### Table of electron affinity, band gap and ionisation energy, films with (001) faces

Here are electron affinity, band gap and ionisation energy of 8 films with (001) faces. Every number comes from a PBE calculation in VASP 6.6.1.

```
crystal      crystal structure                   film  electron affinity (eV)  band gap (eV)  ionisation energy (eV)
CsGaS2(001)               C2/c                  8.3 Å                     2.6           2.58                     5.2
PbS(001)             rock salt                 14.7 Å                     3.5           0.85                     4.4
TiO2(001)                    –  9 Å, O at the surface                     3.9           2.48                     6.4
Ge(001)               P4_32_12       10.7 Å, H-capped                     4.0           1.12                     5.1
ZrHfO4(001)             P2_1/c                 10.8 Å                     3.0           3.53                     6.5
Si(001)                   Cmcm       19.1 Å, H-capped                     3.9           0.54                     4.4
KF(001)              rock salt                 13.6 Å                     0.8           5.16                     6.0
NaBr(001)            rock salt                 12.1 Å                     2.2           4.19                     6.4
```

- The electron affinity of Ge(001) is the largest in the set (4.0 eV), and that of KF(001) is the smallest (0.8 eV).
- In most cases, the crystal with the larger electron affinity has the smaller band gap.
- The tendency breaks for TiO2(001) and PbS(001). Although the electron affinity of TiO2(001) (3.9 eV) is larger than that of PbS(001) (3.5 eV), the band gap of TiO2(001) (2.48 eV) is larger than that of PbS(001) (0.85 eV).